Table of point defects in crystals that contain germanium with their maximum gap near the Fermi level and maximum shift of a host atom

Here are 9 point defects in crystals that contain germanium with their maximum gap near the Fermi level and maximum shift of a host atom. The values come from LDA calculations run in VASP.

```
crystal    crystal structure                                             defect  max. gap near the Fermi level (eV)  max. shift of a host atom (Å)
Si3GeO8                 C2/m                   O interstitial, cell of 37 atoms                               4.114                          0.836
HfGeO4                  Cmmm                       Hf vacancy, cell of 23 atoms                               1.910                          0.450
GeO2                  P3_221                   H interstitial, cell of 28 atoms                               3.031                          0.435
SiGeSn2O8               C2/m                Ge-on-Sn antisite, cell of 36 atoms                               1.516                          0.128
Mg2SiGeN4                 Pc          N vacancy (site 4 of 4), cell of 31 atoms                               1.991                          0.126
SiGe5N8                  I-4                   H interstitial, cell of 29 atoms                               2.392                          0.116
Si5GeN8                   Pm  Ge-on-Si antisite (site 2 of 5), cell of 28 atoms                               3.990                          0.085
Si3Ge3N8                 P-6                Si-on-Ge antisite, cell of 28 atoms                               3.421                          0.084
SiGe                    Imm2  Si-on-Ge antisite (site 5 of 5), cell of 30 atoms                               0.337                          0.039
```

The O interstitial in Si3GeO8 has the largest maximum gap near the Fermi level in the table (4.114 eV), and the Si-on-Ge antisite in SiGe has the smallest maximum gap near the Fermi level (0.337 eV). As far as this table goes, the maximum gap near the Fermi level doesn't follow the maximum shift of a host atom in any consistent way.